We consider 7 point defects in crystals that contain mercury. Their distance to the site's neighbours and change in volume per atom were calculated at the MACE-MPA-0+D3(BJ) level with MACE 0.3.16 and are listed in the table.

| crystal | crystal structure | defect | mean distance to neighbours (Å) | change in volume (%) |
|---|---|---|---|---|
| Cd4Hg2SeS5 | P3m1 | Al-doped, cell of 36 atoms | 2.37 | -1.344 |
| Hg5Te2Se2S | Cm | Al-doped, cell of 30 atoms | 2.49 | -0.914 |
| Cd2HgTe3 | I-4m2 | P-doped, cell of 30 atoms | 2.50 | -2.406 |
| Hg3S2Cl2 | I2_13 | 25% Se | 2.68 | -0.496 |
| Zn3HgTe2S2 | Cm | 12.5% Br | 2.73 | -0.683 |
| Zn2Cd5HgSe8 | P3m1 | 6.67% Sb | 2.83 | 1.157 |
| Cd5HgTe4Se2 | P3m1 | Cl-doped, cell of 36 atoms | 2.89 | 0.662 |

As a rule, though not without exceptions, the crystals with the larger changes in volume per atom also show the larger distances to the site's neighbours. An example that departs from the trend is Al-doped Cd4Hg2SeS5. Its change in volume per atom of -1.344 % lies above the -2.406 % of P-doped Cd2HgTe3, yet its distance to the site's neighbours is smaller: 2.37 Å against 2.50 Å.